**Calculated band gap, electron affinity and ionisation energy for films that contain oxygen**

This table holds band gap, electron affinity and ionisation energy for 15 films that contain oxygen, each obtained from rev-vdW-DF2 calculations run in VASP. Before the calculations, each structure was relaxed using PBE.

| crystal | crystal structure | film | band gap (eV) | electron affinity (eV) | ionisation energy (eV) |
|---|---|---|---|---|---|
| Cs6IClO2(11-20) | P-6m2 | 16.2 Å | 1.01 | 1.595 | 2.6 |
| ZrO2(010) | P2_1/c | 10.5 Å | 1.77 | 2.164 | 3.9 |
| ZrHfO4(100) | Pmmn | 7.2 Å | 3.54 | 2.677 | 6.2 |
| HfO2(100) | Pca2_1 | 7.9 Å | 3.99 | 3.318 | 7.3 |
| Mg2TiSnO6(0001) | – | 9 Å, Sn at the surface | 1.96 | 3.985 | 5.9 |
| Si5Se2O8(001) | – | 9 Å, Se at the surface | 2.27 | 4.275 | 6.5 |
| NbCuO3(100) | C2/m | 10.2 Å | 1.39 | 4.386 | 5.8 |
| Si5S2O8(001) | – | 9 Å, S at the surface | 2.71 | 4.452 | 7.2 |
| SiO2(001) | – | 9 Å, O at the surface | 3.41 | 4.879 | 8.3 |
| TiO2(100) | C2/m | 11.8 Å | 2.76 | 4.990 | 7.7 |
| In2O3(0001) | R-3c | 7.4 Å | 1.49 | 5.340 | 6.8 |
| SiGeO4(010) | Cmmm | 9.3 Å | 1.85 | 5.933 | 7.8 |
| SnSiO4(100) | Pmn2_1 | 9.0 Å | 0.28 | 6.303 | 6.6 |
| TiSnO4(100) | Cmmm | 10.0 Å | 0.93 | 6.777 | 7.7 |
| GeO2(001) | – | 9 Å, O at the surface | 0.47 | 6.777 | 7.2 |

The 3 crystals that contain tin have a mean electron affinity of 5.688 eV, the others one of 4.232 eV. The electron affinity and the ionisation energy tend to increase together across the table. Counterexample: GeO2(001), electron affinity 6.777 eV, ionisation energy 7.2 eV, against SiO2(001), electron affinity 4.879 eV, ionisation energy 8.3 eV. The electron affinity is larger for GeO2(001), the ionisation energy lower. SnSiO4(100) is another exception. Its electron affinity is larger than that of HfO2(100) (6.303 eV against 3.318 eV), yet its ionisation energy is lower than that of HfO2(100) (6.6 eV against 7.3 eV).